### Elastic constants C12 in a set of crystals of three elements

We used MACE 0.3.16 with MACE-MPA-0 to calculate the elastic constants C12 of 11 crystals of three elements. The table shows what came out. Unlike the other columns, the mean atomic mass is taken from the formula and not from the calculations.

| crystal | structure | mean atomic mass (u) | C12 (GPa) |
|---|---|---|---|
| Al4PN3 | P-43m | 22.6 | 125.16 |
| Co2PdSi6 | P-3m1 | 43.6 | 132.96 |
| VCo6Si6 | P6/mmm | 44.1 | 118.37 |
| Ni3IrSi8 | R-3m | 49.4 | 132.55 |
| Si2Bi2O7 | Fd-3m | 53.3 | 155.81 |
| Ni2SeS | R-3m | 57.1 | 84.88 |
| Fe2Co3Ni | P3m1 | 57.9 | 107.03 |
| Mg5Te4S | R3m | 66.4 | 32.97 |
| Li6PtPb2 | P-62m | 72.3 | 15.42 |
| GaInTe2 | P4/mmm | 109.9 | 36.70 |
| Hg6SeS5 | P3m1 | 120.2 | 39.90 |

The elastic constant C12 ranges from 15.42 GPa for Li6PtPb2 up to 155.81 GPa for Si2Bi2O7. In general, the elastic constant C12 goes down as the mean atomic mass goes up, although not in every case. This does not hold for Si2Bi2O7 and Al4PN3, though: the mean atomic mass of Si2Bi2O7 is higher (53.3 u compared with 22.6 u), yet its elastic constant C12 is higher than that of Al4PN3 (155.81 GPa compared with 125.16 GPa). The 4 crystals that contain silicon have a mean elastic constant C12 of 134.92 GPa, compared with 63.15 GPa for the others.